## Calculated density of states near the Fermi level and density of crystals of three elements

This table contains calculated density of states near the Fermi level and density for 9 crystals of three elements. Method: PBE. Program: VASP. Mean atomic mass: obtained from the formula, not computed.

```
crystal            DOS within 0.2 eV of the Fermi level (states/eV per atom)  mean atomic mass (u)  density (g/cm³)
WMoC2 (Pmm2)                                                           0.191                 75.95             12.1
Cd2AgAu (Heusler)                                                      0.257                132.41             11.3
NbWO5 (I4mm)                                                           0.283                 50.96              4.5
Zr2HgN2 (P4mm)                                                         0.417                 82.21              6.9
Ti3TaSi4 (Pm)                                                          0.481                 54.61              6.0
ZnCu3O4 (Pm-3m)                                                        0.573                 40.00              6.8
TiNi4W (C2/m)                                                          0.637                 77.75             10.4
VMoAs2 (P-6m2)                                                         1.024                 74.18              7.7
V5W3Ge (Fmm2)                                                          1.036                 97.65             11.2
```

Where the density is higher, the mean atomic mass is mostly higher as well. Against the trend, WMoC2, although its density (12.1 g/cm³) is higher than that of Zr2HgN2 (6.9 g/cm³), has a mean atomic mass of 75.95 u, which is lower than the 82.21 u of Zr2HgN2. Zr2HgN2 is less dense than WMoC2 although its atoms are heavier. The reason is the volume per atom: 19.9 Å³ for Zr2HgN2 against 10.4 Å³ for WMoC2. For Zr2HgN2 and ZnCu3O4, the density is 6.9 g/cm³ and 6.8 g/cm³ respectively, nearly the same, whereas the mean atomic mass is 82.21 u and 40.00 u. The density is highest for WMoC2 (12.1 g/cm³) and lowest for NbWO5 (4.5 g/cm³).